## Films that contain nitrogen: band gap, ionisation energy and electron affinity

None of the values below were measured. The band gap, ionisation energy and electron affinity of these 18 films that contain nitrogen were calculated with PBE in VASP.

| crystal | crystal structure | film | band gap (eV) | ionisation energy (eV) | electron affinity (eV) |
|---|---|---|---|---|---|
| Li2Zn3InN3(110) | – | 10 Å, In at the surface | 0.87 | 4.113 | 3.241 |
| Ga3InN4(010) | Cm | 8.3 Å | 1.01 | 5.555 | 4.541 |
| YInB2N4(010) | Cm | 7.2 Å | 1.13 | 4.278 | 3.151 |
| Mg2SiSnN4(100) | I-4 | 4.7 Å | 0.70 | 4.379 | 3.675 |
| CsLaNF(11-20) | R3m | 7.7 Å | 0.72 | 1.956 | 1.235 |
| In2AsN(11-20) | P3m1 | 5.9 Å | 0.34 | 4.948 | 4.612 |
| YAl2InN4(11-20) | P3m1 | 6.8 Å | 1.40 | 4.442 | 3.046 |
| GaAlN2(11-20) | P3m1 | 9.5 Å | 2.21 | 5.798 | 3.584 |
| In5As4N(11-20) | R3m | 6.3 Å | 0.47 | 4.869 | 4.398 |
| NaNO2(010) | Imm2 | 8.2 Å | 1.79 | 6.222 | 4.431 |
| YN(001) | rock salt | 4.9 Å | 0.65 | 2.918 | 2.273 |
| Al2GaInN4(010) | Cm | 6.5 Å | 1.55 | 5.596 | 4.044 |
| TaNO(001) | P2_1/c | 10.3 Å | 1.86 | 6.919 | 5.060 |
| Ga2InN3(010) | Imm2 | 10.0 Å | 0.87 | 5.829 | 4.964 |
| AlGaAsN(11-20) | R3m | 7.1 Å | 0.76 | 4.845 | 4.081 |
| Al2InP2N(11-20) | P3m1 | 5.6 Å | 0.66 | 5.111 | 4.450 |
| YAl3N4(100) | C2/m | 19.8 Å | 1.15 | 3.644 | 2.493 |
| AlGa2As2N(010) | Imm2 | 7.7 Å | 0.16 | 4.417 | 4.253 |

Looking at electron affinity alone, TaNO(001) leads with 5.060 eV, and CsLaNF(11-20) trails with 1.235 eV. As a rule, electron affinity and ionisation energy rise together in this table. The tendency has exceptions, among them In5As4N(11-20) and GaAlN2(11-20). Although the electron affinity of In5As4N(11-20) is larger, at 4.398 eV against 3.584 eV, its ionisation energy is lower: 4.869 eV against 5.798 eV. Among the 4 crystals that contain yttrium, the mean electron affinity is 2.741 eV. For all the others it is 4.041 eV.